### Computed change in volume per atom and distance to the site's neighbours across point defects in crystals that contain indium

For 11 point defects in crystals that contain indium, change in volume per atom and distance to the site's neighbours were computed with VASP 6.6.1 at the PBEsol level and are collected below.

```
crystal,crystal structure,defect,change in volume (%),mean distance to neighbours (Å)
In2AsN,R3m,7.14% Sn,0.7,2.3591
Al7InP4N4,Cm,7.14% Ge,0.6,1.9597
YSc2InN4,Pmm2,"25% C, +2% biaxial strain in the (001) plane",1.7,2.3658
InBO3,R-3c,4.17% N,0.5,1.4503
AlGaInSb3,Cm,"Si-doped, cell of 24 atoms",-1.2,2.6597
AlIn3Sb2P2,Cm,"Ga-doped, cell of 32 atoms",0.0,2.5174
In3SbAs2,I-4m2,"Se-doped, cell of 30 atoms",-0.4,2.7493
AlGaIn2Sb4,Pmm2,"Pb-doped, cell of 32 atoms",1.5,2.9280
AlInAs2,P-4m2,"12.5% Cd, +2.4% biaxial strain in the (001) plane",0.0,2.6204
GaInSb2,P3m1,"Pb-doped, cell of 36 atoms",1.1,2.9074
In2AsP,P3m1,5.56% Ge,-0.3,2.4605
```

Across the set, distance to the site's neighbours spans 1.4503 Å (InBO3 with 4.17% N) to 2.9280 Å (Pb-doped AlGaIn2Sb4). The tabulated values show no consistent link between change in volume per atom and distance to the site's neighbours. The 5 crystals that contain antimony have a mean distance to the site's neighbours of 2.7524 Å, the others 2.2026 Å.